Computed minimum direct gaps for a set of crystals of space group Immm

The table lists the minimum direct gaps of 9 crystals of space group Immm, calculated with rSCAN in VASP 6.6.1. Mean atomic masses are taken from the formulas, not from the calculations.

```
crystal    minimum direct gap (eV)  mean atomic mass (u)
Ag2PdO2                       1.11                 70.83
Li2PdO2                       2.12                 30.46
CsO                           2.17                 74.45
TiSi2GeO8                     2.11                 25.39
RbO                           2.35                 50.73
K2PdO2                        1.78                 43.32
Hf2TiO6                       2.07                 55.65
Hf2SnO6                       2.64                 63.52
Si2GeSnO8                     3.30                 31.29
```

No crystal in the table exceeds the minimum direct gap of Si2GeSnO8, which is 3.30 eV. None falls below that of Ag2PdO2, which is 1.11 eV. The mean atomic mass and the minimum direct gap show no evident connection here. Dividing the table by whether the crystals contain palladium gives 3 crystals with a mean minimum direct gap of 1.67 eV and a remainder with a mean of 2.44 eV.